Using Quantum ESPRESSO with rSCAN, effective electron mass and minimum direct gap were computed for 6 crystals of four elements, and these values make up the table below. The crystal structures used here had previously been relaxed with PBEsol.

```
crystal             electron mass (mₑ)  minimum direct gap (eV)
SrCaPCl (P4/mmm)                  0.21                    0.344
KLiTa2O6 (R32)                    0.49                    2.686
Cs3TaNb2O9 (P4mm)                 0.52                    3.018
Li3TaNb2O9 (Cm)                   0.81                    3.684
La2ScAlO6 (I4/m)                  0.58                    3.941
Rb2BaZnF6 (P4/mmm)                0.56                    4.718
```

Of all entries, Li3TaNb2O9 shows the largest effective electron mass (0.81 mₑ), while SrCaPCl shows the smallest (0.21 mₑ). As a rule, though not without exceptions, a larger minimum direct gap goes together with a larger effective electron mass in this table. Rb2BaZnF6 runs against this trend. Its minimum direct gap is larger than that of Li3TaNb2O9 (4.718 eV against 3.684 eV), yet its effective electron mass is smaller (0.56 mₑ against 0.81 mₑ).

Keep in mind that some of these crystals exist only on paper, and calculations like these do not tell us whether all of them can be made.